This table covers 8 crystals of space group P-3m1. For each, it gives the elastic constant C11 and density, calculated with PBEsol in Quantum ESPRESSO 7.5.

| crystal | C11 (GPa) | density (g/cm³) |
|---|---|---|
| CsRbI2 | 13.28 | 3.78 |
| Sc2Al3InN6 | 454.60 | 5.14 |
| YAl2InO6 | 280.20 | 5.21 |
| CaZn2As2 | 136.13 | 5.24 |
| Zr2SN2 | 288.22 | 5.65 |
| Al2InN3 | 460.36 | 6.02 |
| Sn3Te2S | 91.17 | 6.30 |
| CaHg2Sb2 | 69.46 | 8.08 |

Elastic constant C11 and density vary without a clear pattern across the table. The density is highest for CaHg2Sb2, at 8.08 g/cm³, and lowest for CsRbI2, at 3.78 g/cm³.